Table of transverse speed of sound and density for crystals that contain cadmium

I calculated transverse speed of sound and density for 6 crystals that contain cadmium with revPBE+D3(BJ), using SIESTA. The results are collected in the table below.

| crystal | transverse speed of sound (km/s) | density (g/cm³) |
|---|---|---|
| CsKCd2Cl6 (Fm-3m) | 2.1 | 3.45 |
| CdS (wurtzite) | 1.6 | 4.79 |
| Cd3Se2S (I-4m2) | 1.5 | 5.29 |
| ZnCd2Te2Se (P3m1) | 1.4 | 5.80 |
| CdSe (wurtzite) | 1.3 | 5.56 |
| CdTe (wurtzite) | 1.3 | 5.79 |

For the 3 crystals that contain selenium, the transverse speed of sound averages 1.4 km/s. For all other crystals in the table it averages 1.7 km/s. Crystals with a higher density mostly have a lower transverse speed of sound. This does not hold for ZnCd2Te2Se and CdSe. Although ZnCd2Te2Se has the higher density (5.80 g/cm³ against 5.56 g/cm³), its transverse speed of sound of 1.4 km/s is higher than that of CdSe, 1.3 km/s.